The following table gathers calculated values of the distance to the site's neighbours, gap between filled and empty levels and change in volume per atom for 13 point defects in crystals that contain tin. All of them come from HSE06 calculations carried out in the unnamed code.

```
crystal      crystal structure                      defect  mean distance to neighbours (Å)  gap between filled and empty levels (eV)  change in volume (%)
CdSnO3                    Pnma  Ge-doped, cell of 40 atoms                           1.9397                                       2.6                -1.868
SrSnO3                    Imma   V-doped, cell of 30 atoms                           1.9513                                       3.0                -2.222
Sr4SnO6                   R-3c  Bi-doped, cell of 44 atoms                           2.2363                                       1.1                 1.758
SnO2                  P4_2/mnm  As-doped, cell of 24 atoms                           2.4366                                       1.0                 7.084
SnS2                     Fd-3m  Mo-doped, cell of 48 atoms                           2.4614                                       1.1                -0.318
Zn2GeSnAs4                 I-4  In-doped, cell of 40 atoms                           2.6139                                       0.0                -0.100
Cu2ZnSnS4                  I-4  Se-doped, cell of 32 atoms                           2.6590                                       1.4                 1.908
Ba3SnO                   Pm-3m   N-doped, cell of 40 atoms                           2.6905                                       0.0                 0.575
CdAg2SnSeS3                 Cm                    8.33% Cl                           2.7848                                       0.0                 1.469
ZnCuAgSnTe4                I-4  Bi-doped, cell of 32 atoms                           2.9625                                       0.0                 1.058
Cd2Sn2Sb3P                  C2                    8.33% Bi                           2.9709                                       0.0                 1.704
Sn2Pb4Te5Se               P3m1  Ge-doped, cell of 36 atoms                           3.1379                                       0.9                -0.387
Sn3PbTe4                  Cmmm  Cl-doped, cell of 32 atoms                           3.2290                                       0.0                -0.241
```

The distance to the site's neighbours and the gap between filled and empty levels broadly run against each other: where the distance to the site's neighbours is larger, the gap between filled and empty levels is usually smaller. A counterexample is provided by Ge-doped Sn2Pb4Te5Se and In-doped Zn2GeSnAs4. With a distance to the site's neighbours of 3.1379 Å, Ge-doped Sn2Pb4Te5Se lies above In-doped Zn2GeSnAs4 at 2.6139 Å, but its gap between filled and empty levels, at 0.9 eV, is larger than the 0.0 eV found for In-doped Zn2GeSnAs4. Likewise, Se-doped Cu2ZnSnS4 and As-doped SnO2 do not follow the general pattern: the distance to the site's neighbours is larger for Se-doped Cu2ZnSnS4 (2.6590 Å) than for As-doped SnO2 (2.4366 Å), while the gap between filled and empty levels is larger for Se-doped Cu2ZnSnS4 (1.4 eV) than for As-doped SnO2 (1.0 eV).